This table holds the lattice parameter c and formation energy of 14 crystals of space group I-42m that contain oxygen. The numbers come from PBEsol calculations run in CP2K.

| crystal | c (Å) | formation energy (eV/atom) |
|---|---|---|
| K3TaO8 | 7.807 | −1.551 |
| Li3NbO8 | 7.984 | −1.433 |
| NaLaSn2O6 | 8.326 | −1.982 |
| BaSrZr2O6 | 8.416 | −3.381 |
| ZrHf2GeO8 | 10.430 | −3.164 |
| Rb2KNbO8 | 7.826 | −1.443 |
| KPb2BiO6 | 8.789 | −0.888 |
| Zr3TiO8 | 10.394 | −3.413 |
| ZrHf3O8 | 10.303 | −3.649 |
| Rb2KVO8 | 7.660 | −1.346 |
| HfTi3O8 | 10.297 | −3.213 |
| Rb3NbO8 | 8.019 | −1.465 |
| BaZr2PbO6 | 8.423 | −2.973 |
| KHf2BiO6 | 8.278 | −2.739 |

ZrHf2GeO8 has the largest lattice parameter c in the table, with 10.430 Å. Rb2KVO8 has the smallest lattice parameter c, with 7.660 Å. As a rule, a higher formation energy comes with a smaller lattice parameter c. There may be exceptions.

Not all crystals follow it. KPb2BiO6 has a higher formation energy than K3TaO8, −0.888 eV/atom versus −1.551 eV/atom. Its lattice parameter c, however, is larger: 8.789 Å versus 7.807 Å. For BaSrZr2O6 and Zr3TiO8, the formation energy is close: −3.381 eV/atom versus −3.413 eV/atom. The lattice parameter c is not close: 8.416 Å versus 10.394 Å. Of the crystals listed, 4 contain hafnium. Their lattice parameter c averages 9.827 Å, against 8.364 Å for the others.